Values of density and volume per atom were computed with optB88-vdW in VASP for 14 crystals of three elements. They are listed below. The column of mean atomic mass is derived from the formula of each crystal rather than calculated.

\begin{tabular}{lrrr}
\hline
crystal & density (g/cm³) & mean atomic mass (u) & volume per atom (Å³) \\
\hline
CdHg3S4 (P-43m) & 6.6 & 105 & 26.63 \\
TaNbN2 (P4/mmm) & 11.4 & 75 & 10.95 \\
NiCu2Bi (Heusler) & 10.4 & 99 & 15.78 \\
MgCdTe2 (R3m) & 4.7 & 98 & 34.87 \\
Ge3SnO8 (Immm) & 6.2 & 39 & 10.36 \\
Ba3Zr2O7 (I4/mmm) & 6.0 & 59 & 16.16 \\
Hf2CN (Pmmn) & 13.1 & 96 & 12.11 \\
LaMo2B2 (I4/mmm) & 7.4 & 70 & 15.80 \\
LiIr2Sn (Heusler) & 14.1 & 128 & 15.07 \\
VAlMo (I4mm) & 6.5 & 58 & 14.87 \\
Ga2BP3 (Imm2) & 3.9 & 41 & 17.40 \\
PdRuGe2 (Pmc2\_1) & 9.2 & 88 & 15.94 \\
TiAl2W5 (P-4m2) & 13.6 & 128 & 15.63 \\
YPO4 (I4\_1/amd) & 4.2 & 31 & 12.04 \\
\hline
\end{tabular}

For most crystals in the table, a higher density corresponds to a higher mean atomic mass. The trend is broken by TaNbN2 and CdHg3S4. With 11.4 g/cm³, TaNbN2 has a higher density than CdHg3S4 with 6.6 g/cm³, but the mean atomic mass of TaNbN2 (75 u) is lower than that of CdHg3S4 (105 u). CdHg3S4 has heavier atoms than TaNbN2, yet it has the lower density. The explanation is the volume per atom, which is 26.63 Å³ for CdHg3S4 and 10.95 Å³ for TaNbN2. LaMo2B2 and MgCdTe2 also deviate from the trend: LaMo2B2 has the higher density (7.4 g/cm³ against 4.7 g/cm³), but its mean atomic mass is lower (70 u against 98 u). Density is mean atomic mass over volume per atom. The atoms of MgCdTe2 are heavier than those of LaMo2B2, but the volume per atom of MgCdTe2 (34.87 Å³ against 15.80 Å³) is larger by a greater factor, so MgCdTe2 is less dense. LiIr2Sn has the highest density (14.1 g/cm³) and Ga2BP3 the lowest (3.9 g/cm³). CdHg3S4 and VAlMo have nearly the same density (6.6 g/cm³ and 6.5 g/cm³) but clearly different mean atomic masses (105 u and 58 u). Separating the 3 crystals that contain oxygen from the others gives mean densities of 5.5 g/cm³ and 9.2 g/cm³, respectively.